Calculated volume per atom and density of crystals that contain lanthanum

The table lists the volume per atom and density of 20 crystals that contain lanthanum, as calculated with LDA in VASP 6.6.1. Unlike the other columns, the mean atomic mass is not calculated but taken from the formula.

<table>
<tr><th>crystal</th><th>structure</th><th>volume per atom (Å³)</th><th>density (g/cm³)</th><th>mean atomic mass (u)</th></tr>
<tr><td>LaH3</td><td>Fm-3m</td><td>10.21</td><td>5.8</td><td>35.5</td></tr>
<tr><td>LaNiC2</td><td>Amm2</td><td>13.18</td><td>7.0</td><td>55.4</td></tr>
<tr><td>La2C3</td><td>I-43d</td><td>16.10</td><td>6.5</td><td>62.8</td></tr>
<tr><td>LaC2</td><td>I4/mmm</td><td>16.12</td><td>5.6</td><td>54.3</td></tr>
<tr><td>LaP</td><td>CsCl type</td><td>17.06</td><td>8.3</td><td>84.9</td></tr>
<tr><td>LaIrSi3</td><td>I4mm</td><td>17.50</td><td>7.9</td><td>83.1</td></tr>
<tr><td>LaN</td><td>zinc blende</td><td>20.85</td><td>6.1</td><td>76.5</td></tr>
<tr><td>LaS</td><td>CsCl type</td><td>21.29</td><td>6.7</td><td>85.5</td></tr>
<tr><td>LaBe</td><td>CsCl type</td><td>21.56</td><td>5.7</td><td>74.0</td></tr>
<tr><td>LaZn</td><td>CsCl type</td><td>24.26</td><td>7.0</td><td>102.1</td></tr>
<tr><td>LaAuSb2</td><td>P4/nmm</td><td>24.77</td><td>9.7</td><td>144.8</td></tr>
<tr><td>LaMg3</td><td>P4/mmm</td><td>25.94</td><td>3.4</td><td>53.0</td></tr>
<tr><td>La3Ag</td><td>Cu3Au type</td><td>27.94</td><td>7.8</td><td>131.2</td></tr>
<tr><td>La5Mg</td><td>P-62m</td><td>30.60</td><td>6.5</td><td>119.8</td></tr>
<tr><td>LaBi</td><td>CsCl type</td><td>30.71</td><td>9.4</td><td>173.9</td></tr>
<tr><td>LaTe</td><td>rock salt</td><td>31.97</td><td>6.9</td><td>133.3</td></tr>
<tr><td>CaLa</td><td>CsCl type</td><td>35.78</td><td>4.2</td><td>89.5</td></tr>
<tr><td>SrLa</td><td>CsCl type</td><td>39.93</td><td>4.7</td><td>113.3</td></tr>
<tr><td>LaSb</td><td>P6_3/mmc</td><td>40.65</td><td>5.3</td><td>130.3</td></tr>
<tr><td>LaTe</td><td>zinc blende</td><td>44.26</td><td>5.0</td><td>133.3</td></tr>
</table>

In most cases, the crystals with a larger volume per atom are also those with a higher mean atomic mass. An exception is found in LaMg3 and LaP: although the volume per atom of LaMg3 is larger (25.94 Å³ against 17.06 Å³), its mean atomic mass is lower than that of LaP (53.0 u against 84.9 u).

Of all crystals listed, LaTe (zinc blende) has the largest volume per atom (44.26 Å³), while LaH3 has the smallest (10.21 Å³). Among the crystals listed, 3 contain carbon. Their mean volume per atom is 15.13 Å³, compared with 27.37 Å³ for the rest.